**Data set: minimum direct gaps of crystals of space group R-3 that contain oxygen**

We calculate the minimum direct gaps of 6 crystals of space group R-3 that contain oxygen with evGW0@r2SCAN, running VASP, and collect the results in this table. Before these calculations, we relax all crystal structures with r2SCAN. The mean atomic mass does not come from the calculations. It follows directly from the formula.

| crystal | minimum direct gap (eV) | mean atomic mass (u) |
|---|---|---|
| CaMgC2O6 | 9.863 | 18.4 |
| CaZnC2O6 | 8.769 | 22.5 |
| CaCdC2O6 | 7.525 | 27.3 |
| TeSO6 | 3.606 | 32.0 |
| TeSeO6 | 3.057 | 37.8 |
| WTeO6 | 4.207 | 50.9 |

The data show a tendency for the minimum direct gap to fall as the mean atomic mass rises, so crystals with a higher mean atomic mass mostly show a smaller minimum direct gap. WTeO6 and TeSO6 run against this tendency: WTeO6 has the higher mean atomic mass (50.9 u against 32.0 u), yet its minimum direct gap is larger (4.207 eV against 3.606 eV). The table's largest minimum direct gap belongs to CaMgC2O6 (9.863 eV), its smallest to TeSeO6 (3.057 eV).